Films that contain selenium: minimum direct gap and electron affinity

Below are the minimum direct gap and electron affinity for 8 films that contain selenium. All values were calculated with TASK using VASP 6.6.1. Before these calculations, the structures had been relaxed with another method, HSE06.

| crystal | crystal structure | film | minimum direct gap (eV) | electron affinity (eV) |
|---|---|---|---|---|
| ZnAlAsSe(11-20) | R3m | 4.0 Å | 3.77 | 2.4 |
| MgSn2Pb2Se5(100) | Imm2 | 8.3 Å | 1.94 | 2.6 |
| Mg2CdSe3(010) | Cc | 19.0 Å | 3.73 | 2.8 |
| SrAlGaSe4(100) | P4/nbm | 7.7 Å | 3.58 | 3.0 |
| CuBSe2(110) | I-42d | 3.7 Å | 2.46 | 3.2 |
| MgSnPbSe3(11-20) | P3m1 | 6.2 Å | 1.31 | 3.3 |
| Cd4HgTe4Se(100) | Imm2 | 9.1 Å | 2.14 | 3.4 |
| AlCdAsSe(11-20) | R3m | 6.2 Å | 1.89 | 3.7 |

On the whole, the minimum direct gap is smaller where the electron affinity is larger. Against this tendency, SrAlGaSe4(100) has a larger electron affinity than MgSn2Pb2Se5(100) (3.0 eV against 2.6 eV) and still a larger minimum direct gap (3.58 eV against 1.94 eV). The minimum direct gap ranges from 1.31 eV for MgSnPbSe3(11-20) to 3.77 eV for ZnAlAsSe(11-20).